7 films that contain oxygen are listed below with their electron affinity, surface energy and ionisation energy. All values were calculated with HSE06 in the unnamed code.

```
crystal           crystal structure    film  electron affinity (eV)  surface energy (J/m²)  ionisation energy (eV)
RbReO4(001)                  I4_1/a  16.2 Å                   2.738                    0.1                     8.7
GaHO2(010)                     Pnma   5.9 Å                   3.712                    1.0                     8.5
SnO2(101)                    rutile   8.0 Å                   5.952                    1.6                     8.2
ThZrTiO6(010)                    Cm   3.9 Å                   2.288                    0.8                     7.7
SrSnO3(001)                    Pnma   8.6 Å                   4.071                    1.3                     6.9
Li3AlGa2O6(010)                  Cm  13.8 Å                   3.621                    0.8                     6.9
Mg2ZnCdO4(11-20)               P3m1   8.3 Å                   3.448                    1.0                     6.3
```

SnO2(101) has the largest electron affinity in the table (5.952 eV), and ThZrTiO6(010) has the smallest electron affinity (2.288 eV). A larger electron affinity mostly goes with a higher surface energy in this table. Compare RbReO4(001) and ThZrTiO6(010): electron affinity 2.738 eV against 2.288 eV, surface energy 0.1 J/m² against 0.8 J/m². Despite the larger electron affinity, RbReO4(001) has the lower surface energy.